The table below holds outward shift of the neighbours, defect formation energy and maximum shift of a host atom for 8 sodium vacancies in crystals that contain oxygen. All values were calculated with SevenNet-l3i5 using SevenNet.

| crystal | crystal structure | defect | mean outward shift of neighbours (Å) | defect formation energy (eV) | max. shift of a host atom (Å) |
|---|---|---|---|---|---|
| NaRhO2 | R-3m | Na vacancy, −3% biaxial strain in the (0001) plane, cell of 27 atoms | 0.040 | 1.459 | 0.103 |
| NaMgBO3 | C2/c | Na vacancy, cell of 35 atoms | 0.063 | 3.459 | 0.109 |
| Na2Sb4O11 | R-3c | Na vacancy, cell of 33 atoms | 0.067 | 4.527 | 0.088 |
| BaNaCeAsO6 | F-43m | Na vacancy, cell of 39 atoms | 0.074 | 3.158 | 0.077 |
| KNaTiO3 | C2/c | Na vacancy, cell of 35 atoms | 0.108 | 3.165 | 0.216 |
| NaCuO | I4/mmm | Na vacancy, cell of 35 atoms | 0.158 | 2.001 | 0.188 |
| Na7Al3O8 | P-1 | Na vacancy (site 7 of 7), cell of 35 atoms | 0.198 | 2.610 | 0.256 |
| NaCNO | R3m | Na vacancy, cell of 31 atoms | 0.245 | 3.893 | 0.413 |

Where the outward shift of the neighbours is larger, the maximum shift of a host atom is mostly larger too. The Na vacancy in BaNaCeAsO6 vs the Na vacancy in NaRhO2: the outward shift of the neighbours of the Na vacancy in BaNaCeAsO6 is larger (0.074 Å vs 0.040 Å), its maximum shift of a host atom smaller (0.077 Å vs 0.103 Å). Contrary to the trend. Reference for the defect energies is the pure elements, with which atoms are exchanged. All defects are neutral.